Listed here are 6 point defects in crystals that contain tungsten with their density of states near the Fermi level, distance to the site's neighbours and change in volume per atom, each obtained from a HISS calculation in the unnamed plane-wave code.

```
crystal  crystal structure                      defect  DOS within 0.4 eV of the Fermi level (states/eV per atom)  mean distance to neighbours (Å)  change in volume (%)
WB2               P6_3/mmc   V-doped, cell of 48 atoms                                                       0.21                           2.2827                  -0.7
WN                 WC type  Sr-doped, cell of 36 atoms                                                       0.27                           2.3714                   3.7
W2B                 I4/mcm  Ga-doped, cell of 24 atoms                                                       0.38                           2.4652                   3.0
Ni4W                  I4/m  Au-doped, cell of 30 atoms                                                       0.44                           2.5929                   2.1
Rh3W              P6_3/mmc  Mo-doped, cell of 24 atoms                                                       0.50                           2.6831                  -0.1
W                      bcc  Li-doped, cell of 32 atoms                                                       0.28                           2.7357                  -0.5
```

Among these crystals, Li-doped W has the largest distance to the site's neighbours (2.7357 Å) and V-doped WB2 the smallest (2.2827 Å). In general, the distance to the site's neighbours is larger where the density of states near the Fermi level is higher, with some exceptions. For Au-doped Ni4W and Li-doped W, things go the other way: Au-doped Ni4W leads in density of states near the Fermi level with 0.44 states/eV per atom against 0.28 states/eV per atom, but its distance to the site's neighbours is smaller, at 2.5929 Å compared with 2.7357 Å.